## Table of band gaps for crystals that contain tin

VASP 6.6.1 calculations with HSEsol gave the band gaps of the 12 crystals that contain tin tabulated below. Structures had been relaxed with r2SCAN before these calculations. Mean atomic masses follow from the formulas, not from the calculations.

```
crystal       structure  mean atomic mass (u)  band gap (eV)
Si7Sn3              R3m                    55           0.64
MgSnO3              R-3                    38           4.41
HfSnO4             Cmmm                    60           3.96
ZnSnO3              R-3                    46           3.23
Cs2SnBr6          Fm-3m                    96           2.44
Nb6InSn            Pm-3                    99           0.00
GeSnO4             Cmmm                    43           2.80
MgGeSnS3           P3m1                    52           0.59
CaMgSn2O6            R3                    40           4.35
Cs3SnPb2I9        P-3m1                   138           1.40
HfAu2Sn         Heusler                   173           0.00
Y4Hf2TiSnO14       C2/m                    50           4.69
```

A larger band gap tends to go with a lower mean atomic mass. The tendency fails for Cs2SnBr6 compared with MgGeSnS3: band gap 2.44 eV against 0.59 eV, yet mean atomic mass 96 u against 52 u, so its mean atomic mass is higher despite its larger band gap. Another exception concerns HfSnO4, whose band gap of 3.96 eV is larger than the 2.80 eV of GeSnO4, but whose mean atomic mass of 60 u is higher than the 43 u of GeSnO4. Mean band gap: 3.91 eV for the 6 crystals that contain oxygen, 0.84 eV for the rest.